The volume per atom, maximum zone-centre phonon frequency without LO shift and minimum optical phonon frequency below were calculated for 7 crystals of space group I4mm with PET-MAD-S 1.6, using UPET.

| crystal | volume per atom (Å³) | max. phonon at Γ, no LO shift (cm⁻¹) | min. optical phonon at Γ (cm⁻¹) |
|---|---|---|---|
| ZrMoS5 | 35.15 | 489.5 | -61.9 |
| TaNbO5 | 18.75 | 1035.2 | -183.4 |
| HfWSe5 | 39.56 | 313.2 | -44.9 |
| HfTi2CN2 | 10.58 | 659.1 | 142.6 |
| VWO5 | 16.47 | 984.2 | -205.6 |
| HfMoS5 | 34.57 | 500.4 | -63.4 |
| ZrHf2C2N | 12.41 | 578.6 | 114.8 |

On the whole, the volume per atom is smaller where the maximum zone-centre phonon frequency without LO shift is higher. Compare TaNbO5 and HfTi2CN2: the maximum zone-centre phonon frequency without LO shift of TaNbO5 is higher (1035.2 cm⁻¹ against 659.1 cm⁻¹), but its volume per atom is larger (18.75 Å³ against 10.58 Å³). HfWSe5 has the largest volume per atom in the table, 39.56 Å³, and HfTi2CN2 the smallest volume per atom, 10.58 Å³.

In this table a negative frequency denotes an imaginary mode. Its presence means the structure is unstable as given.